We calculated the change in volume per atom, maximum atomic spin moment and distance to the site's neighbours of 6 point defects in crystals that contain strontium at the PBE level with VASP. The values are listed in the table below.

```
crystal    crystal structure                      defect  change in volume (%)  max. spin moment of an atom (μB)  mean distance to neighbours (Å)
SrCl2               fluorite  Ag-doped, cell of 24 atoms                  −2.0                             0.204                             2.97
Sr                       fcc                    12.5% La                  −4.2                             0.275                             4.19
SrTiO3      cubic perovskite                     12.5% V                  −0.6                             0.740                             1.94
Sr2RuSnO6               I4/m                     16.7% N                   0.6                             1.634                             2.00
SrFeCO2               P4/mmm  Ni-doped, cell of 30 atoms                   0.3                             2.014                             1.97
Sr2LaFeO6                R-3  Ba-doped, cell of 30 atoms                   1.1                             2.436                             2.83
```

Across the table, the change in volume per atom is largest for Ba-doped Sr2LaFeO6 (1.1 %) and smallest for Sr with 12.5% La (−4.2 %). As a rule, though not in every case, the change in volume per atom is larger for crystals whose maximum atomic spin moment is larger. The trend does not hold for Sr with 12.5% La and Ag-doped SrCl2. The maximum atomic spin moment is larger for Sr with 12.5% La (0.275 μB) than for Ag-doped SrCl2 (0.204 μB), but the change in volume per atom of Sr with 12.5% La, −4.2 %, is smaller than the −2.0 % of Ag-doped SrCl2.